### Crystals that contain niobium: formation energy and Fermi velocity

The table below gives formation energy and Fermi velocity for 11 crystals that contain niobium, all calculated with PBE using VASP.

```
crystal         formation energy (eV/atom)  mean Fermi velocity (×10⁵ m/s)
YHfNbAl (Pmm2)                      0.0010                            2.71
ZrNbAu2 (Amm2)                     -0.2321                            2.73
NbAlN2 (P3m1)                      -0.8855                            3.06
ZrNbSiC (R3m)                      -0.5863                            3.41
TiNbN2 (R3m)                       -1.0563                            3.89
NbMn (R-3m)                         0.2763                            4.45
TiNbGe2 (Pmm2)                     -0.3448                            5.13
HfNbC2 (P-3m1)                     -0.3337                            5.25
TiNbC2 (R-3m)                      -0.7872                            6.07
NbIr (P4/mmm)                      -0.5496                            6.08
Nb2WMo (Cmm2)                      -0.0535                            6.08
```

In this set, formation energy and Fermi velocity do not seem to be related in any clear way. Averaged over the 3 crystals that contain titanium, the formation energy is -0.7294 eV/atom, against -0.2954 eV/atom for the rest.